Values of maximum shift of a host atom, defect formation energy and outward shift of the neighbours for point defects in crystals that contain germanium

Values of maximum shift of a host atom, defect formation energy and outward shift of the neighbours are given for 11 point defects in crystals that contain germanium. They were obtained from PET-OMAD-S calculations run in UPET.

| crystal | crystal structure | defect | max. shift of a host atom (Å) | defect formation energy (eV) | mean outward shift of neighbours (Å) |
|---|---|---|---|---|---|
| Si4Ge | R3m | Si vacancy (site 2 of 8), cell of 39 atoms | 1.262 | 3.01 | -0.502 |
| SiGe2 | I-4m2 | Ge vacancy (next to 4 Si), cell of 29 atoms | 0.479 | 3.10 | -0.470 |
| GeC | P6_3mc | C-on-Ge antisite (site 1 of 3), cell of 36 atoms | 0.313 | 3.19 | -0.313 |
| Si3GeC2 | Pmm2 | C vacancy (site 1 of 3), cell of 23 atoms | 0.517 | 2.18 | -0.045 |
| MoSiGe | I4mm | Si vacancy, cell of 26 atoms | 0.188 | 1.82 | -0.002 |
| Nb3Ge | Pm-3n | Nb vacancy, cell of 31 atoms | 0.112 | 1.99 | 0.003 |
| Si3GeSn2 | P3m1 | Ge-on-Si antisite (next to 3 Si and 1 Sn), cell of 24 atoms | 0.043 | -0.12 | 0.037 |
| Li2Ag4GeSn | R-3m | Ge-on-Li antisite, cell of 32 atoms | 0.328 | 1.71 | 0.038 |
| SiGe | Cm | Ge-on-Si antisite (site 6 of 6), cell of 48 atoms | 0.041 | 0.04 | 0.040 |
| Si5Ge2C3 | R3m | Ge-on-Si antisite (site 5 of 5), cell of 30 atoms | 0.084 | 0.55 | 0.053 |
| CuGeAs | half-Heusler | As-on-Cu antisite, cell of 24 atoms | 0.151 | 1.21 | 0.134 |

- A higher defect formation energy mostly goes with a smaller outward shift of the neighbours in these crystals.
- Counter to this, the As-on-Cu antisite in CuGeAs combines a higher defect formation energy than the Ge-on-Si antisite in Si3GeSn2 (1.21 eV against -0.12 eV) with a larger outward shift of the neighbours (0.134 Å against 0.037 Å).
- The tendency also fails for the C-on-Ge antisite in GeC relative to the Si vacancy in Si4Ge. With a higher defect formation energy (3.19 eV against 3.01 eV), the C-on-Ge antisite in GeC has an outward shift of the neighbours of -0.313 Å, which is larger than the -0.502 Å of the Si vacancy in Si4Ge.
- The defect formation energy ranges from -0.12 eV for the Ge-on-Si antisite in Si3GeSn2 to 3.19 eV for the C-on-Ge antisite in GeC.

Each defect is neutral, and its energy counts the exchanged atoms against the pure elements.